# Calculated maximum gap near the Fermi level and maximum atomic spin moment of point defects in crystals that contain oxygen

Calculations with TASK in VASP yield the maximum gap near the Fermi level and maximum atomic spin moment of 13 point defects in crystals that contain oxygen, which the table collects. Before these calculations, the structures were relaxed with HSE06.

```
crystal   crystal structure                        defect  max. gap near the Fermi level (eV)  max. spin moment of an atom (μB)
In2O3                  R-3c    Cu-doped, cell of 30 atoms                                 1.2                              0.93
Bi2SiO5              Cmc2_1    Sb-doped, cell of 32 atoms                                 2.2                              0.23
YTaO4                  C2/c                        25% Mo                                 2.8                              0.86
HfSiO4             I4_1/amd    Rh-doped, cell of 48 atoms                                 3.0                              0.66
SiO2                 P6_322    Br-doped, cell of 36 atoms                                 4.2                              0.22
Ti3Pb2O8               C2/m    Sb-doped, cell of 26 atoms                                 2.4                              0.72
Al2O3                  R-3c    Cu-doped, cell of 40 atoms                                 6.7                              0.98
CdSiSnO5               C2/c  Cd vacancy, cell of 47 atoms                                 3.2                              0.79
KPH2O4                 Fdd2    Ge-doped, cell of 32 atoms                                 6.5                              0.42
Sr2GeO4                Ama2    La-doped, cell of 28 atoms                                 2.9                              0.24
Sc6TeO12                R-3    Ti-doped, cell of 38 atoms                                 2.5                              0.24
MgMoO4                 C2/m    Ta-doped, cell of 24 atoms                                 3.9                              0.37
LiTaO3                  R3c    Sc-doped, cell of 70 atoms                                 4.1                              0.51
```

With 0.98 μB, Cu-doped Al2O3 has the largest maximum atomic spin moment of all, while the maximum atomic spin moment of Br-doped SiO2, 0.22 μB, is the smallest in the table. Knowing the maximum atomic spin moment of a crystal here says little about its maximum gap near the Fermi level.